## Volume per atom, transverse speed of sound, elastic constant C44 and shear modulus of crystals of two elements

The table below lists the volume per atom, transverse speed of sound, elastic constant C44 and shear modulus of 10 crystals of two elements, all calculated with PBE in VASP.

```
crystal	volume per atom (Å³)	transverse speed of sound (km/s)	C44 (GPa)	shear modulus (GPa)
SiC (rock salt)	8.4	7.03	298.0	199.37
Li3P (Fm-3m)	13.0	4.79	64.3	37.78
HfB (rock salt)	14.1	2.82	55.6	88.28
Ir2P (antifluorite)	14.6	2.45	46.7	94.58
SiO2 (P4_12_12)	15.4	4.37	72.4	41.27
NbRe2 (I4/mmm)	15.9	2.84	134.3	130.31
Ti2Zn (I4/mmm)	16.3	2.96	113.1	47.98
ZrZn3 (Cu3Au type)	16.9	2.54	70.0	45.71
PdS (P4_2/m)	17.6	2.23	25.3	32.33
SrTe2 (Pa-3)	41.8	1.19	5.2	6.42
```

In this set, the volume per atom was largest for SrTe2, with 41.8 Å³, and smallest for SiC, with 8.4 Å³. On the whole, the transverse speed of sound was lower where the volume per atom was larger, although the tendency was not strict. Comparing Ti2Zn with Ir2P went against the tendency: the volume per atom of Ti2Zn was larger (16.3 Å³ against 14.6 Å³), yet its transverse speed of sound was higher (2.96 km/s against 2.45 km/s).